The table lists band gap and static permittivity for 6 crystals of space group C2, all calculated with PBE in VASP 6.6.1.

| crystal | band gap (eV) | static relative permittivity |
|---|---|---|
| Si3SnO8 | 3.45 | 5 |
| HfSi2O6 | 5.04 | 5 |
| SiGe3O8 | 3.60 | 5 |
| Ge2SnO6 | 2.51 | 7 |
| MgSi2SnO7 | 3.30 | 10 |
| Al2B3Sb5 | 0.70 | 14 |

Of all entries, HfSi2O6 shows the largest band gap (5.04 eV) and Al2B3Sb5 the smallest (0.70 eV). In crystals whose static permittivity is higher, the band gap is mostly smaller. MgSi2SnO7 goes against this: its static permittivity is higher than that of Ge2SnO6 (10 against 7), yet its band gap of 3.30 eV is larger than the 2.51 eV of Ge2SnO6. Calculated with PBE, band gaps usually come out smaller than in measurement.